Calculated lattice thermal conductivity at 300 K and lattice parameter a of crystals of space group R3m

For 6 crystals of space group R3m, the table gives the lattice thermal conductivity at 300 K and lattice parameter a, all calculated in the unnamed code at the r2SCAN level.

| crystal | lattice thermal conductivity at 300 K (W/(m K)) | a (Å) |
|---|---|---|
| Si3Ge | 80 | 3.89 |
| Si3Sn | 52 | 4.05 |
| ZnS | 33 | 3.81 |
| CdS | 12 | 4.16 |
| KNbO3 | 9 | 5.68 |
| HgS | 1 | 4.19 |

There is a general tendency here: the lattice thermal conductivity at 300 K is mostly lower where the lattice parameter a is larger. Compare Si3Ge with ZnS. Although the lattice parameter a of Si3Ge is larger (3.89 Å against 3.81 Å), its lattice thermal conductivity at 300 K is higher, at 80 W/(m K) against 33 W/(m K). Here the lattice thermal conductivity at 300 K falls steadily as one element moves down its group: ZnS 33 W/(m K), CdS 12 W/(m K), HgS 1 W/(m K).